### Computed band gap, lattice parameter b, mean nearest-neighbour distance and effective electron mass for crystals of space group I2_12_12_1

The table covers 9 crystals of space group I2_12_12_1. Each row gives the band gap, lattice parameter b, mean nearest-neighbour distance and effective electron mass as calculated with PBEsol in Quantum ESPRESSO 7.5. Whether every one of these crystals can actually be made is not something these calculations tell you. Some are known only on paper.

```json
[
  {"crystal": "TiSeS", "band gap (eV)": 1.0, "b (Å)": 5.5151, "mean nearest-neighbour distance (Å)": 2.3022, "electron mass (mₑ)": 1.31},
  {"crystal": "LaTiNO2", "band gap (eV)": 1.3, "b (Å)": 5.6047, "mean nearest-neighbour distance (Å)": 2.0670, "electron mass (mₑ)": 1.09},
  {"crystal": "LaHfNO2", "band gap (eV)": 2.4, "b (Å)": 5.8359, "mean nearest-neighbour distance (Å)": 2.1667, "electron mass (mₑ)": 0.64},
  {"crystal": "LaZrNO2", "band gap (eV)": 2.2, "b (Å)": 5.8541, "mean nearest-neighbour distance (Å)": 2.1764, "electron mass (mₑ)": 0.63},
  {"crystal": "MgSiAsP", "band gap (eV)": 1.1, "b (Å)": 5.8754, "mean nearest-neighbour distance (Å)": 2.3556, "electron mass (mₑ)": 0.34},
  {"crystal": "Na2MgSeS", "band gap (eV)": 2.4, "b (Å)": 6.3393, "mean nearest-neighbour distance (Å)": 2.6581, "electron mass (mₑ)": 0.26},
  {"crystal": "MgSiSbAs", "band gap (eV)": 0.6, "b (Å)": 6.2316, "mean nearest-neighbour distance (Å)": 2.4943, "electron mass (mₑ)": 0.14},
  {"crystal": "Cd2SeS", "band gap (eV)": 0.7, "b (Å)": 5.9635, "mean nearest-neighbour distance (Å)": 2.5540, "electron mass (mₑ)": 0.07},
  {"crystal": "GaInAsP", "band gap (eV)": 0.4, "b (Å)": 5.7488, "mean nearest-neighbour distance (Å)": 2.4428, "electron mass (mₑ)": 0.03}
]
```

Na2MgSeS has the largest lattice parameter b in the table at 6.3393 Å, and TiSeS the smallest lattice parameter b at 5.5151 Å. There is a tendency for the mean nearest-neighbour distance to be larger where the lattice parameter b is larger.

LaHfNO2 has a larger lattice parameter b than TiSeS (5.8359 Å vs. 5.5151 Å), yet the mean nearest-neighbour distance of LaHfNO2 is smaller: 2.1667 Å vs. 2.3022 Å. A further exception is LaZrNO2 compared with GaInAsP. Its lattice parameter b is larger (5.8541 Å vs. 5.7488 Å), while its mean nearest-neighbour distance is smaller (2.1764 Å vs. 2.4428 Å). Split the table into the 3 crystals that contain magnesium and the others: the mean lattice parameter b is 6.1488 Å for the first group and 5.7537 Å for the second. For LaTiNO2 5.6047 Å, LaZrNO2 5.8541 Å, LaHfNO2 5.8359 Å, where only one element moves down the group, the lattice parameter b goes up at some steps and down at others.